Crystals that contain scandium: density, transverse speed of sound and longitudinal speed of sound

This entry collects 16 crystals that contain scandium. For each one, the density, transverse speed of sound and longitudinal speed of sound were calculated with MACE-MPA-0, and the runs were done in MACE 0.3.16.

```
crystal      structure  density (g/cm³)  transverse speed of sound (km/s)  longitudinal speed of sound (km/s)
Sc2AlN3           C2/m              4.2                               5.8                                9.85
Sc2AlGa2N5        R-3m              5.3                               4.6                                8.28
Sc4C3N           Pm-3m              3.8                               4.5                                8.24
YSc2AlN4            P1              4.5                               5.0                                8.10
YScSi2O7          C2/c              3.6                               4.1                                7.94
ScNbO4            P2_1              4.9                               4.0                                7.76
YScTi2O6         P-3m1              4.4                               3.5                                7.51
YScInN3           P3m1              6.1                               3.9                                6.87
Sc3GaO           Pm-3m              4.4                               3.8                                6.61
Sc2Ga5InN8       P-42m              5.4                               3.3                                6.22
Mg2ScCuS4        I-42m              2.7                               2.5                                5.53
ScIn2Cu3O6        C2/m              5.5                               2.5                                5.36
Y2Sc4As3Te3        P-1              5.5                               2.8                                4.79
ScHf3Al2Ga2       C2/m              8.7                               2.7                                4.59
Sc4PdPt3Sb4      P-43m              8.7                               2.3                                4.43
Sc2GaAuGe2        Pmm2              7.4                               2.0                                4.14
```

The longitudinal speed of sound mostly runs against the density. Crystals whose density is higher generally show a lower longitudinal speed of sound. Sc2AlGa2N5 runs against this trend. Its density is higher than that of Mg2ScCuS4 (5.3 g/cm³ against 2.7 g/cm³), yet its longitudinal speed of sound is higher (8.28 km/s against 5.53 km/s).